The density of states near the Fermi level and work function shown here for 16 films with (100) faces were obtained by calculation, with r2SCAN+SOC as the method and the unnamed code as the program. The crystal structures were relaxed beforehand with r2SCAN.

| crystal | crystal structure | film | DOS within 0.2 eV of the Fermi level (states/eV per atom) | work function (eV) |
|---|---|---|---|---|
| Rh2Ru5(100) | C2/m | 4.4 Å | 1.483 | 4.69 |
| BaSi(100) | Cmcm | 7.4 Å | 0.752 | 3.14 |
| TiTaSi4(100) | Amm2 | 5.3 Å | 0.603 | 4.68 |
| Ag2Mo3(100) | C2/m | 20.4 Å | 0.643 | 4.03 |
| ThRh2Si2(100) | I4/mmm | 6.1 Å | 0.728 | 4.14 |
| Ta8Pt(100) | I4/mmm | 9.6 Å | 1.037 | 3.90 |
| WSiGe(100) | I4mm | 4.9 Å | 0.416 | 4.90 |
| BaIrGe(100) | P4/nmm | 10.5 Å | 0.552 | 2.50 |
| TiAu4(100) | I4/m | 12.9 Å | 0.518 | 5.08 |
| BaPt4Si4(100) | I4/m | 8.4 Å | 0.340 | 4.19 |
| BaMgAgGe2(100) | I-4m2 | 9.0 Å | 0.406 | 3.34 |
| W2MoSi4Ge2(100) | Fmm2 | 6.9 Å | 0.641 | 4.33 |
| VWN2(100) | Imm2 | 5.6 Å | 0.645 | 4.57 |
| In(100) | I4/mmm | 16.8 Å | 0.379 | 3.97 |
| MgPd2Pt5(100) | I4/mmm | 5.8 Å | 1.232 | 5.08 |
| Zr2Sb(100) | I4/mmm | 8.2 Å | 1.049 | 3.70 |

Rh2Ru5(100) and TiTaSi4(100) have nearly the same work function, 4.69 eV and 4.68 eV, yet their densities of states near the Fermi level differ clearly: 1.483 states/eV per atom against 0.603 states/eV per atom. The work function and the density of states near the Fermi level do not appear to be connected in any evident way here. Averaged over the 4 crystals that contain barium, the work function comes to 3.29 eV. For the remaining crystals the mean is 4.42 eV.